### Crystals that contain gold: calculated formation energy, volume per atom and density

For 10 crystals that contain gold, we calculated the formation energy, volume per atom and density with rVV10, using VASP, and collect the results in the following table. The mean atomic mass in the table is not a result of the calculations. It follows directly from the chemical formula.

```
crystal,structure,formation energy (eV/atom),volume per atom (Å³),density (g/cm³),mean atomic mass (u)
AgAuTcCl6,R3,-0.6101,22.782,4.98,68
InAuO2,P4/mmm,-0.4012,15.510,9.20,86
Ti3Au,Pm-3n,-0.3234,16.909,8.36,85
InAuS,Pma2,-0.1495,27.654,6.88,115
TiCu2Au,F-43m,-0.1378,14.976,10.31,93
Au2Ge2Te5,P-3m1,-0.0466,27.321,7.95,131
Cu2AuPt,F-43m,0.0232,15.243,14.14,130
CdAuSb3,I4mm,0.1171,27.710,8.09,135
Au2Bi2PNCl2,R3m,0.1552,24.968,7.71,116
CoCu2Au,F-43m,0.2200,13.754,11.56,96
```

Looking down the table, one sees that the mean atomic mass mostly follows the formation energy: crystals with a higher formation energy usually have a higher mean atomic mass. CoCu2Au is an exception to this trend: its formation energy is higher than that of Au2Ge2Te5 (0.2200 eV/atom against −0.0466 eV/atom), yet its mean atomic mass is lower (96 u against 131 u). The formation energy ranges from −0.6101 eV/atom for AgAuTcCl6 to 0.2200 eV/atom for CoCu2Au.